Calculated band gap, electron affinity and ionisation energy of films with (010) faces

For each of 7 films with (010) faces, the band gap, electron affinity and ionisation energy were calculated using AM05 as implemented in SIESTA 5.4.2, and the results are collected in the following table. All calculations used structures that had been relaxed beforehand with r2SCAN.

| crystal | crystal structure | film | band gap (eV) | electron affinity (eV) | ionisation energy (eV) |
|---|---|---|---|---|---|
| Ge2Sb2Te5(010) | Cm | 12.0 Å | 0.50 | 3.945 | 4.445 |
| OsP2(010) | Pnnm | 11.8 Å | 0.54 | 4.690 | 5.231 |
| Pb3TeSe2(010) | C2/c | 13.2 Å | 0.82 | 3.823 | 4.640 |
| Ta2O5(010) | Pmmn | 19.5 Å | 0.90 | 4.514 | 5.413 |
| ZrTiO4(010) | P2_1/m | 7.7 Å | 3.72 | 3.487 | 7.208 |
| Y2Si2O7(010) | P2_1/c | 16.2 Å | 4.40 | 1.809 | 6.204 |
| LiBO2(010) | P2_1/c | 10.9 Å | 5.66 | 0.741 | 6.405 |

Across the table, the band gap is largest for LiBO2(010) (5.66 eV) and smallest for Ge2Sb2Te5(010) (0.50 eV). There is a broad tendency for the ionisation energy to increase with the band gap: entries with a larger band gap mostly show a higher ionisation energy. Pb3TeSe2(010) and OsP2(010) provide a counterexample. The band gap of Pb3TeSe2(010) is larger (0.82 eV against 0.54 eV), but the ionisation energy of Pb3TeSe2(010) is lower (4.640 eV against 5.231 eV). Of the crystals listed, 4 contain oxygen. Their band gap averages 3.67 eV, whereas the remaining crystals average 0.62 eV.